# Lattice parameter a, elastic constant C12 and elastic constant C33 computed for crystals of space group I-4 that contain sulfur

For 12 crystals of space group I-4 that contain sulfur, the lattice parameter a, elastic constant C12 and elastic constant C33 were calculated at the PET-OMat-S level using UPET. The results are collected in the following table.

```
crystal     a (Å)  C12 (GPa)  C33 (GPa)
BeSO4      4.6062     -21.41         95
HfZnCu2S4  5.4238      63.67         95
GaCuHg2S4  5.7150      51.46         77
InTlCu2S4  5.6352      49.72         77
BeAg2SnS4  5.7520      52.97         72
AlTlAg2S4  5.8660      48.00         64
Li2InBS4   5.5429      26.82         61
TlFeAg2S4  5.8029      45.60         59
ScTlAg2S4  5.9156      47.76         58
SiGeS4     5.7679      -0.85         38
Na2BeSnS4  6.3070      25.44         32
Na2AlGaS4  6.3039      26.58         32
```

The lattice parameter a and the elastic constant C33 tend to run in opposite directions: where the lattice parameter a is larger, the elastic constant C33 is usually lower. The trend does not hold for every pair. GaCuHg2S4 has the larger lattice parameter a (5.7150 Å against 5.5429 Å), yet its elastic constant C33 is higher than that of Li2InBS4 (77 GPa against 61 GPa). Another counterexample follows from the values for AlTlAg2S4 and SiGeS4. The lattice parameter a is 5.8660 Å for AlTlAg2S4 and 5.7679 Å for SiGeS4, and the elastic constant C33 is 64 GPa for AlTlAg2S4 and 38 GPa for SiGeS4, so AlTlAg2S4 has the larger lattice parameter a but its elastic constant C33 is higher. Compare BeAg2SnS4 and SiGeS4. Their lattice parameters a are close (5.7520 Å and 5.7679 Å), while their elastic constants C33 are not (72 GPa and 38 GPa).